The table below lists shear modulus, volume per atom and transverse speed of sound for 14 crystals that contain oxygen, all calculated with SevenNet-l3i5 in SevenNet.

```
crystal,shear modulus (GPa),volume per atom (Å³),transverse speed of sound (km/s)
Mg3SiO5 (P4/nmm),72.8,10.76,4.84
Ca2Zr2SO5 (Pmn2_1),60.0,14.89,3.79
ReMoO6 (P4/nmm),72.0,14.18,3.61
CaLi2Mn3O8 (R-3m),42.1,11.98,3.50
Mn2CoO3 (P-3m1),55.2,10.91,3.17
Ti2MnCdO6 (R-3),48.5,11.74,3.09
ZnIn4CdO8 (F-43m),49.8,13.91,2.76
Na6Se2ClO8F (Fm-3m),20.1,16.07,2.71
PbSbAsO6 (P-31c),45.2,14.26,2.64
TaRuPb2O6 (P4/mmm),66.1,13.32,2.59
In4CO4 (Cmc2_1),25.7,19.14,2.23
Zr3Hf3O2 (P321),46.8,17.93,2.19
Li2NbBiO6 (R3),19.0,12.39,1.86
LaLuSO2 (P3m1),18.8,21.56,1.80
```

The shear modulus is highest for Mg3SiO5, at 72.8 GPa, and lowest for LaLuSO2, at 18.8 GPa. Sorting by shear modulus mostly sorts by transverse speed of sound as well: crystals with a higher shear modulus generally show a higher transverse speed of sound.

Compare TaRuPb2O6 with CaLi2Mn3O8: TaRuPb2O6 has the higher shear modulus, 66.1 GPa against 42.1 GPa, and still its transverse speed of sound is lower, 2.59 km/s against 3.50 km/s. Another exception is Zr3Hf3O2 compared with Na6Se2ClO8F. Zr3Hf3O2 has the higher shear modulus (46.8 GPa against 20.1 GPa), yet its transverse speed of sound of 2.19 km/s is lower than the 2.71 km/s of Na6Se2ClO8F. Although Mg3SiO5 and ReMoO6 nearly match in shear modulus, at 72.8 GPa and 72.0 GPa, they are well apart in transverse speed of sound, at 4.84 km/s and 3.61 km/s.

Whether all of these crystals can be made is not something these calculations reveal, and some of them have only been described on paper.